The table lists electron affinity, ionisation energy and band gap for 7 films with (11-20) faces, all computed with vdW-DF in SIESTA. Relaxation was done separately, with PBE.

| crystal | crystal structure | film | electron affinity (eV) | ionisation energy (eV) | band gap (eV) |
|---|---|---|---|---|---|
| LiTaO3(11-20) | R3c | 5.2 Å | 2.6 | 6.38 | 3.83 |
| PbSbAsO6(11-20) | P312 | 5.2 Å | 4.0 | 6.69 | 2.72 |
| AlBN2(11-20) | P3m1 | 5.7 Å | 2.8 | 5.18 | 2.37 |
| Ga2In3As4P(11-20) | R3m | 4.2 Å | 3.6 | 5.24 | 1.68 |
| Al2PN(11-20) | R3m | 8.7 Å | 4.1 | 5.07 | 0.94 |
| SiC(11-20) | P-6m2 | 9.3 Å | 4.3 | 5.10 | 0.85 |
| Ga2SbP(11-20) | R3m | 6.2 Å | 4.6 | 4.87 | 0.26 |

Crystals with a larger band gap mostly have a higher ionisation energy too. LiTaO3(11-20) breaks the pattern relative to PbSbAsO6(11-20), with a larger band gap (3.83 eV vs 2.72 eV) but a lower ionisation energy (6.38 eV vs 6.69 eV).

For the 3 entries that contain phosphorus, the ionisation energy averages 5.06 eV. The remaining ones average 5.84 eV. PbSbAsO6(11-20) tops the table in ionisation energy with 6.69 eV, while Ga2SbP(11-20) sits at the bottom with 4.87 eV.